Using SIESTA at the LDA level, we calculated the band gaps of 10 crystals of space group Cm. The values are listed below. The geometries come from an earlier relaxation with r2SCAN. Unlike the other columns, the mean atomic mass was not calculated. It is fixed by the formula of each crystal.

```json
[
  {"crystal": "BaSrBi2O6", "band gap (eV)": 0.21, "mean atomic mass (u)": 73.89},
  {"crystal": "Hf2CoNi3Si4", "band gap (eV)": 0.00, "mean atomic mass (u)": 70.43},
  {"crystal": "AlIn3AsP3", "band gap (eV)": 0.83, "mean atomic mass (u)": 67.41},
  {"crystal": "BaSrSb2O6", "band gap (eV)": 0.80, "mean atomic mass (u)": 56.45},
  {"crystal": "TaNb2Al7Co2", "band gap (eV)": 0.00, "mean atomic mass (u)": 56.13},
  {"crystal": "TaSi5Ge3C3", "band gap (eV)": 0.00, "mean atomic mass (u)": 47.94},
  {"crystal": "BaSrAs2O6", "band gap (eV)": 1.19, "mean atomic mass (u)": 47.08},
  {"crystal": "Al5Ga3As4N4", "band gap (eV)": 0.00, "mean atomic mass (u)": 43.74},
  {"crystal": "Co2NiRuSi8", "band gap (eV)": 0.00, "mean atomic mass (u)": 41.86},
  {"crystal": "BaSrP2O6", "band gap (eV)": 0.60, "mean atomic mass (u)": 38.29}
]
```

For this set of crystals, the band gap neither rises nor falls consistently with the mean atomic mass. Although the mean atomic mass of BaSrSb2O6 (56.45 u) is almost equal to that of TaNb2Al7Co2 (56.13 u), their band gaps differ clearly, at 0.80 eV and 0.00 eV. Averaged over the 4 crystals that contain barium, the band gap is 0.70 eV. The remaining crystals average 0.14 eV. The band gap does not change in one direction along the series BaSrP2O6 0.60 eV, BaSrAs2O6 1.19 eV, BaSrSb2O6 0.80 eV, BaSrBi2O6 0.21 eV, even though only one element is replaced down its group.